# Crystals that contain nitrogen: maximum zone-centre phonon frequency without LO shift, formation energy and Poisson's ratio

For 9 crystals that contain nitrogen, the table gives the maximum zone-centre phonon frequency without LO shift, formation energy and Poisson's ratio as calculated with MACE-MPA-0 in MACE 0.3.16. Unlike the other values, the mean atomic mass follows directly from the formula.

```
crystal,structure,"max. phonon at Γ, no LO shift (cm⁻¹)",formation energy (eV/atom),mean atomic mass (u),Poisson's ratio
VMnN,I-4m2,533,-0.608,40,0.185
Zr3C2N,P-3m1,591,-1.211,52,0.219
Si3Ge3N8,R3,877,-0.514,30,0.268
Mg2SiSnN4,I-4,700,-0.780,31,0.276
GaInN2,R-3m,537,0.146,53,0.287
Hf2TiCrN4,P2/m,495,-1.418,64,0.293
Sc5InN6,P-6m2,620,-1.524,35,0.303
Ta2NbN3,Amm2,527,-1.093,83,0.317
TaV2N3,Cm,450,-0.965,54,0.325
```

At the top of the range for maximum zone-centre phonon frequency without LO shift stands Si3Ge3N8 with 877 cm⁻¹. At the bottom stands TaV2N3 with 450 cm⁻¹. In most cases, a higher maximum zone-centre phonon frequency without LO shift goes together with a lower mean atomic mass.

Compare Ta2NbN3 with TaV2N3: Ta2NbN3 has the higher maximum zone-centre phonon frequency without LO shift, 527 cm⁻¹ against 450 cm⁻¹, while its mean atomic mass of 83 u is higher than the 54 u of TaV2N3. With 533 cm⁻¹ and 527 cm⁻¹, VMnN and Ta2NbN3 hardly differ in maximum zone-centre phonon frequency without LO shift. Their mean atomic masses, 40 u and 83 u, differ clearly.